Table of band gap and maximum atomic spin moment, crystals of space group C2/m

Set: 12 crystals of space group C2/m. Quantities: band gap and maximum atomic spin moment. Source: r2SCAN calculations in GPAW. The column of mean atomic mass needs no calculation. The formula fixes it.

\begin{tabular}{lrrr}
\hline
crystal & band gap (eV) & mean atomic mass (u) & max. spin moment of an atom (μB) \\
\hline
Na2IrO3 & 0.0 & 47.70 & 0.61 \\
Cr5Te8 & 0.0 & 98.52 & 3.14 \\
Ca2PtRhO6 & 0.0 & 47.41 & 0.60 \\
HfTaRu2O8 & 0.0 & 57.46 & 1.16 \\
Na3TiCo2O6 & 0.4 & 27.56 & 2.85 \\
Cu2As2O7 & 0.7 & 35.36 & 0.71 \\
CaFeClO2 & 0.9 & 32.67 & 4.04 \\
MnSbS2Br & 1.1 & 64.14 & 4.38 \\
CoH4Cl2O2 & 1.6 & 18.43 & 2.59 \\
Mg3CoF8 & 1.8 & 23.65 & 2.70 \\
MgMnO2 & 2.1 & 27.81 & 4.39 \\
MnH4Cl2O2 & 2.9 & 17.99 & 4.45 \\
\hline
\end{tabular}

In most cases, where the band gap is larger, the maximum atomic spin moment is larger. Cu2As2O7 goes against this. Its band gap is larger than that of Cr5Te8 (0.7 eV against 0.0 eV). Yet its maximum atomic spin moment is smaller (0.71 μB against 3.14 μB). One more exception concerns Mg3CoF8 and CaFeClO2. The band gap is 1.8 eV for Mg3CoF8 and 0.9 eV for CaFeClO2, so it is larger for Mg3CoF8. The maximum atomic spin moment is 2.70 μB for Mg3CoF8 and 4.04 μB for CaFeClO2. So Mg3CoF8 has the smaller maximum atomic spin moment here as well. The 3 crystals that contain manganese have a mean maximum atomic spin moment of 4.41 μB. The rest average 2.04 μB.